Calculated distance to the site's neighbours and change in volume per atom of point defects in crystals that contain scandium

Listed here are 19 point defects in crystals that contain scandium with their distance to the site's neighbours and change in volume per atom. The values were calculated with MACE-MPA-0, using MACE 0.3.16.

```
crystal,crystal structure,defect,mean distance to neighbours (Å),change in volume (%)
Sc2AlInO6,R3,"Zr-doped, cell of 40 atoms",2.1295,0.49
ScAl2GaO6,Imm2,"F-doped, cell of 40 atoms",2.1317,0.49
ScIn3N4,Pm,6.25% C,2.1599,0.52
ScAl4InN6,Cm,"Pb-doped, cell of 36 atoms",2.2080,3.65
Sc3Al2N5,R-3m,16.7% Mg,2.2233,1.59
Sc2AlN3,P4/mmm,"O-doped, cell of 48 atoms",2.2659,-0.14
Sc3Al2InN6,P3m1,"Hg-doped, cell of 36 atoms",2.2703,1.44
Sc3InN4,R-3m,6.25% O,2.3404,-0.07
YSc4N5,C2/m,6.67% C,2.3503,0.98
Y2Sc3N5,R-3m,20% O,2.3584,-0.74
YSc2InN4,Pmm2,"25% C, +2% biaxial strain in the (001) plane",2.3629,0.67
Y3Sc2AlN6,P2/m,"O-doped, cell of 24 atoms",2.3882,-0.76
ScNb2VB4,Amm2,"Ta-doped, cell of 32 atoms",2.3936,1.28
ScN,zinc blende,"S-doped, cell of 32 atoms",2.4514,2.44
ScTaH2,Pmmm,"25% Bi, −0.75% biaxial strain in the (001) plane",2.5587,2.55
YSc2N3,P4/mmm,16.7% Se,2.6985,15.15
ScPtSb,half-Heusler,"Au-doped, cell of 24 atoms",2.8232,0.87
Sc9Al3O2,P-3m1,11.1% Co,3.0536,-0.45
ScIr2,cubic Laves,"Lu-doped, cell of 24 atoms",3.1189,0.70
```

The change in volume per atom is largest for YSc2N3 with 16.7% Se and smallest for O-doped Y3Sc2AlN6, the two values being 15.15 % and -0.76 %. The distance to the site's neighbours and the change in volume per atom show no clear relation in this table.